Crystals of space group P4/mmm that contain indium: density, Fermi velocity, mean nearest-neighbour distance and density of states near the Fermi level

For 7 crystals of space group P4/mmm that contain indium, we calculate the density, Fermi velocity, mean nearest-neighbour distance and density of states near the Fermi level with r2SCAN, running the calculations in GPAW, and collect the results in the table below.

| crystal | density (g/cm³) | mean Fermi velocity (×10⁵ m/s) | mean nearest-neighbour distance (Å) | DOS within 0.2 eV of the Fermi level (states/eV per atom) |
|---|---|---|---|---|
| NaInO | 5.15 | 6.632 | 2.2685 | 0.20 |
| InAgRe2 | 14.90 | 4.208 | 2.7384 | 1.02 |
| In2SbP | 6.46 | 7.288 | 2.8998 | 0.56 |
| In2TeS | 6.12 | 9.309 | 2.9713 | 0.35 |
| TiIn | 7.16 | 4.042 | 2.9769 | 0.70 |
| InSnTe2 | 6.53 | 6.380 | 3.1323 | 0.39 |
| GaInBi2 | 9.16 | 10.229 | 3.2558 | 0.49 |

Crystals with a higher density mostly have a higher density of states near the Fermi level as well. Compare InSnTe2 with In2SbP. The density is higher for InSnTe2, 6.53 g/cm³ against 6.46 g/cm³, and still the density of states near the Fermi level of InSnTe2 is lower: 0.39 states/eV per atom against 0.56 states/eV per atom. No crystal here has a density above that of InAgRe2, 14.90 g/cm³, and none falls below that of NaInO, 5.15 g/cm³.